The table below lists Poisson's ratio and transverse speed of sound for 9 crystals that contain indium. All values were calculated with PET-OMat-S+D3(BJ) in UPET.

```
crystal             Poisson's ratio  transverse speed of sound (km/s)
AlInSe3 (R3c)                  0.32                             2.234
Sc6Ga2InN9 (P-31m)             0.27                             4.548
Sc6AlInN8 (Pm)                 0.22                             5.337
Sr2AlIn3S8 (Pm)                0.27                             2.334
AlGaIn4As3P3 (Cm)              0.29                             2.538
Ga4InAs2P3 (P1)                0.26                             2.901
InAlSb2 (R3m)                  0.31                             2.000
Ga3In2P5 (R3m)                 0.28                             2.947
ScAl2Ga2InN6 (Cm)              0.29                             4.027
```

Transverse speed of sound and Poisson's ratio mostly move in opposite directions. Where the transverse speed of sound is higher, the Poisson's ratio is usually lower. Compare ScAl2Ga2InN6 with Sr2AlIn3S8. ScAl2Ga2InN6 has the higher transverse speed of sound of the two, 4.027 km/s against 2.334 km/s. Its Poisson's ratio is still higher, 0.29 against 0.27. For Poisson's ratio, AlInSe3 is at the top with 0.32. Sc6AlInN8 is at the bottom with 0.22.